### Minimum direct gaps of crystals that contain oxygen: calculated values

The table lists the minimum direct gaps of 10 crystals that contain oxygen, calculated with PBEsol+SOC in VASP 6.6.1. Structural relaxation was done separately, with r2SCAN, prior to these calculations. No calculation is needed for the mean atomic mass, which follows from the formula.

| crystal | minimum direct gap (eV) | mean atomic mass (u) |
|---|---|---|
| SiSn6O8 (F-43m) | 1.72 | 57.89 |
| ZrHfO4 (Pc) | 3.79 | 55.62 |
| GaAgO2 (R-3m) | 1.74 | 52.40 |
| BaTiO3 (R3m) | 2.57 | 46.64 |
| SrZn2O3 (Cmmm) | 1.25 | 44.40 |
| MgCdO2 (P4/nmm) | 1.49 | 42.18 |
| CdTiO3 (I4/mcm) | 1.72 | 41.65 |
| ZrTiO4 (I-4m2) | 2.49 | 33.85 |
| TiO2 (fluorite) | 1.72 | 26.62 |
| TiSiO4 (I-4m2) | 2.37 | 23.32 |

The data give no clear link between the minimum direct gap and the mean atomic mass. With a minimum direct gap of 1.74 eV for GaAgO2 and 1.72 eV for TiO2, the two are almost equal in minimum direct gap. Their mean atomic mass, at 52.40 u and 26.62 u, is not. The minimum direct gap is largest for ZrHfO4, at 3.79 eV, and smallest for SrZn2O3, at 1.25 eV.